### The density, volume per atom and formation energy of crystals of four elements

This table brings together 9 crystals of four elements and reports their density, volume per atom and formation energy, which we compute with SevenNet-0 in SevenNet.

```json
[
  {"crystal": "Hf2Ti3VN6", "structure": "Cm", "density (g/cm³)": 8.56, "volume per atom (Å³)": 10.3, "formation energy (eV/atom)": -1.6464},
  {"crystal": "K2NaGaCl6", "structure": "Fm-3m", "density (g/cm³)": 2.36, "volume per atom (Å³)": 27.0, "formation energy (eV/atom)": -1.6638},
  {"crystal": "Zr2HfSiO8", "structure": "Amm2", "density (g/cm³)": 6.30, "volume per atom (Å³)": 11.4, "formation energy (eV/atom)": -3.0315},
  {"crystal": "CoNiSiGe", "structure": "Pm", "density (g/cm³)": 7.16, "volume per atom (Å³)": 12.7, "formation energy (eV/atom)": -0.4070},
  {"crystal": "TiCrCuS4", "structure": "Imma", "density (g/cm³)": 3.92, "volume per atom (Å³)": 17.7, "formation energy (eV/atom)": -0.9305},
  {"crystal": "ZrHfVN3", "structure": "P3m1", "density (g/cm³)": 9.30, "volume per atom (Å³)": 10.8, "formation energy (eV/atom)": -1.4602},
  {"crystal": "Y2PtSnO6", "structure": "R-3", "density (g/cm³)": 6.91, "volume per atom (Å³)": 14.1, "formation energy (eV/atom)": -2.1323},
  {"crystal": "Ga2Cd3GeO8", "structure": "Cm", "density (g/cm³)": 6.32, "volume per atom (Å³)": 12.7, "formation energy (eV/atom)": -1.4179},
  {"crystal": "AlGa2In3Sb6", "structure": "C222", "density (g/cm³)": 5.16, "volume per atom (Å³)": 33.3, "formation energy (eV/atom)": -0.1312}
]
```

AlGa2In3Sb6 has the largest volume per atom in the table, 33.3 Å³, and Hf2Ti3VN6 the smallest, 10.3 Å³. The table shows a tendency for the density to decrease as the volume per atom increases.

Compare Y2PtSnO6 with Zr2HfSiO8: the volume per atom of Y2PtSnO6, 14.1 Å³, exceeds that of Zr2HfSiO8, 11.4 Å³, yet the density of Y2PtSnO6, 6.91 g/cm³, is higher than the 6.30 g/cm³ of Zr2HfSiO8. The mean atomic mass explains why Y2PtSnO6 is denser than Zr2HfSiO8 although its atoms take up more room: 58.8 u for Y2PtSnO6, against 43.1 u for Zr2HfSiO8. The 3 crystals that contain gallium have a mean volume per atom of 24.3 Å³, the others one of 12.8 Å³.